Calculations with PBEsol in the unnamed code provided the maximum gap near the Fermi level, defect formation energy, outward shift of the neighbours and maximum shift of a host atom of the 14 point defects in crystals that contain nitrogen in the table.

| crystal | crystal structure | defect | max. gap near the Fermi level (eV) | defect formation energy (eV) | mean outward shift of neighbours (Å) | max. shift of a host atom (Å) |
|---|---|---|---|---|---|---|
| ScAlIn3N5 | R3m | N vacancy (site 2 of 5), cell of 29 atoms | 0.82 | 1.7 | -0.12 | 0.1 |
| Al2GaInN4 | P-42m | Ga-on-In antisite, cell of 32 atoms | 1.95 | -1.5 | -0.15 | 0.1 |
| MgZnSi2N4 | Pc | Si vacancy (site 1 of 2), cell of 31 atoms | 2.62 | 11.7 | 0.25 | 0.3 |
| Ge2SiN4 | Cc | Si vacancy, cell of 27 atoms | 1.74 | 10.4 | 0.12 | 0.2 |
| ScAl3Ga2N6 | Cm | N vacancy (site 3 of 6), cell of 35 atoms | 1.55 | 5.0 | -0.03 | 0.2 |
| Sc2GaIn2N5 | R3m | Ga-on-In antisite (site 2 of 2), cell of 30 atoms | 0.92 | -0.5 | -0.10 | 0.1 |
| Sc2GaInN4 | R-3m | N vacancy (next to 3 Ga and 3 Sc), cell of 31 atoms | 1.01 | 3.2 | 0.02 | 0.0 |
| GaAlN2 | P3m1 | N vacancy (site 6 of 6), cell of 47 atoms | 1.87 | 3.9 | -0.07 | 0.1 |
| AlGa2N3 | Imm2 | Al vacancy, cell of 29 atoms | 1.62 | 9.4 | 0.21 | 0.2 |
| Al4GaIn7N12 | P3m1 | Ga-on-In antisite (site 1 of 3), cell of 24 atoms | 0.48 | -1.2 | -0.14 | 0.2 |
| Sc2InN3 | P-3m1 | In-on-Sc antisite (site 3 of 3), cell of 48 atoms | 0.71 | 4.5 | 0.05 | 0.1 |
| AlIn2N3 | Cm | N vacancy (site 3 of 6), cell of 23 atoms | 1.08 | 3.0 | 0.04 | 0.3 |
| TiSiN2O | Cc | O vacancy, cell of 39 atoms | 1.64 | 5.6 | -0.22 | 0.3 |
| PdN2O6 | – | N vacancy, sheet, cell of 35 atoms | 0.79 | 2.1 | -0.37 | 1.2 |

- For most pairs of crystals in the table, the one with the higher defect formation energy also has the larger outward shift of the neighbours.
- One deviation concerns the O vacancy in TiSiN2O and the N vacancy in AlIn2N3: with 5.6 eV against 3.0 eV, the O vacancy in TiSiN2O has the higher defect formation energy, yet its outward shift of the neighbours, -0.22 Å, is smaller than the 0.04 Å of the N vacancy in AlIn2N3.
- Likewise, the defect formation energy of the N vacancy in PdN2O6 (2.1 eV) is higher than that of the Ga-on-In antisite in Al4GaIn7N12 (-1.2 eV), while the outward shift of the neighbours of the N vacancy in PdN2O6 (-0.37 Å) is smaller than that of the Ga-on-In antisite in Al4GaIn7N12 (-0.14 Å).
- The Si vacancy in MgZnSi2N4 has the largest outward shift of the neighbours of all entries, 0.25 Å, while the N vacancy in PdN2O6 has the smallest outward shift of the neighbours, -0.37 Å.

All defects are neutral, and their energies refer to atoms exchanged with the pure elements.